Listed below are 10 crystals of space group P6_3/mmc with their volume per atom and formation energy, all calculated with MACE-MPA-0 using MACE.

| crystal | volume per atom (Å³) | formation energy (eV/atom) |
|---|---|---|
| CuTe | 25.7 | −0.0420 |
| NiIrGe | 13.1 | −0.1600 |
| Pt2Ge | 15.7 | −0.2664 |
| LaZnNi2 | 16.6 | −0.3441 |
| MgReN2 | 9.8 | −0.3553 |
| LiAuSn | 19.6 | −0.4364 |
| CaIn2 | 27.2 | −0.4478 |
| TiNi3 | 11.8 | −0.4680 |
| ScAu3 | 18.4 | −0.5997 |
| Na2Se | 23.5 | −1.0003 |

Of all entries, CaIn2 has the largest volume per atom (27.2 Å³) and MgReN2 the smallest volume per atom (9.8 Å³). In this set, the formation energy does not follow the volume per atom in any clear way.